## Volume per atom, c/a ratio and density in a set of crystals that contain selenium

For 9 crystals that contain selenium, the volume per atom, c/a ratio and density given below were calculated with PBEsol using the unnamed code.

| crystal | structure | volume per atom (Å³) | c/a | density (g/cm³) |
|---|---|---|---|---|
| Tl2HgSiSe4 | I-42m | 26.19 | 0.843 | 7.6 |
| TlSe | I4/mcm | 27.49 | 0.877 | 8.6 |
| GaAgSe2 | chalcopyrite | 24.29 | 1.877 | 5.7 |
| Cu3SbSe4 | I-42m | 22.13 | 1.987 | 5.9 |
| GaCuSe2 | chalcopyrite | 21.47 | 1.988 | 5.6 |
| HfSiSe | P4/nmm | 17.60 | 2.309 | 9.0 |
| SnSe2 | 2H-MoS2 type | 23.15 | 2.995 | 6.6 |
| PtSe2 | 2H-MoS2 type | 19.04 | 3.064 | 10.3 |
| SiSe2 | 2H-MoS2 type | 18.85 | 3.207 | 5.5 |

SiSe2 has the largest c/a ratio in the table, 3.207, and Tl2HgSiSe4 the smallest, 0.843. The c/a ratio and the volume per atom tend to move in opposite directions: a larger c/a ratio usually means a smaller volume per atom. The tendency does not hold for SnSe2 and GaCuSe2. Although SnSe2 has the larger c/a ratio, 2.995 compared with 1.988, its volume per atom of 23.15 Å³ is larger than the 21.47 Å³ of GaCuSe2. PtSe2 and HfSiSe form a further exception: PtSe2 has the larger c/a ratio (3.064 against 2.309), yet its volume per atom of 19.04 Å³ is larger than the 17.60 Å³ of HfSiSe.